### Net spin moment per atom, density and lattice parameter a across a set of crystals with the spinel structure

Using r2SCAN in GPAW 26.7.0, net spin moment per atom, density and lattice parameter a were calculated for 7 crystals with the spinel structure, and the table gives the results.

| crystal | net moment per atom (μB) | density (g/cm³) | a (Å) |
|---|---|---|---|
| Cr2HgS4 | 0.857 | 5.248 | 10.31 |
| MgCr2S4 | 0.857 | 3.230 | 10.18 |
| V2MnO4 | 0.143 | 4.784 | 8.50 |
| MnFe2O4 | 0.714 | 5.016 | 8.48 |
| MnGa2O4 | 0.000 | 5.633 | 8.48 |
| MgTi2O4 | 0.274 | 4.024 | 8.47 |
| MnAl2O4 | 0.000 | 4.134 | 8.22 |

A clear contrast appears between MnFe2O4 and MgTi2O4: nearly equal in lattice parameter a (8.48 Å, 8.47 Å), they differ in net spin moment per atom (0.714 μB, 0.274 μB). On the whole, the crystals with a larger lattice parameter a are also those with a larger net spin moment per atom, with some exceptions.

Compare V2MnO4 with MnFe2O4: V2MnO4 has the larger lattice parameter a, 8.50 Å against 8.48 Å, and still its net spin moment per atom (0.143 μB) is smaller than that of MnFe2O4 (0.714 μB). For the 4 crystals that contain manganese, the mean net spin moment per atom comes to 0.214 μB. The other crystals give a mean of 0.663 μB.